The table below lists the mean nearest-neighbour distance and in-plane Young's modulus of 8 sheets that contain niobium, calculated with PBE in the unnamed code.

\begin{tabular}{lrr}
\hline
crystal & mean nearest-neighbour distance (Å) & in-plane Young's modulus (N/m) \\
\hline
NbReS4 & 2.41 & 118.5 \\
NbWS4 & 2.43 & 113.9 \\
NbMoS4 & 2.43 & 106.0 \\
TaNbW2S8 & 2.43 & 116.8 \\
NbFeSe4 & 2.45 & 70.8 \\
NbS2 & 2.49 & 87.5 \\
Nb3Se2S4 & 2.51 & 86.8 \\
NbSeS & 2.53 & 84.4 \\
\hline
\end{tabular}

NbReS4 has the highest in-plane Young's modulus in the table, at 118.5 N/m, and NbFeSe4 the lowest, at 70.8 N/m. Crystals with a larger mean nearest-neighbour distance mostly have a lower in-plane Young's modulus.

It does not hold for Nb3Se2S4 and NbFeSe4. Here the crystal with the larger mean nearest-neighbour distance, Nb3Se2S4 (2.51 Å against 2.45 Å), is also the one whose in-plane Young's modulus is higher (86.8 N/m against 70.8 N/m). On average, the in-plane Young's modulus comes to 80.7 N/m for the 3 crystals that contain selenium and to 108.5 N/m for the remaining ones.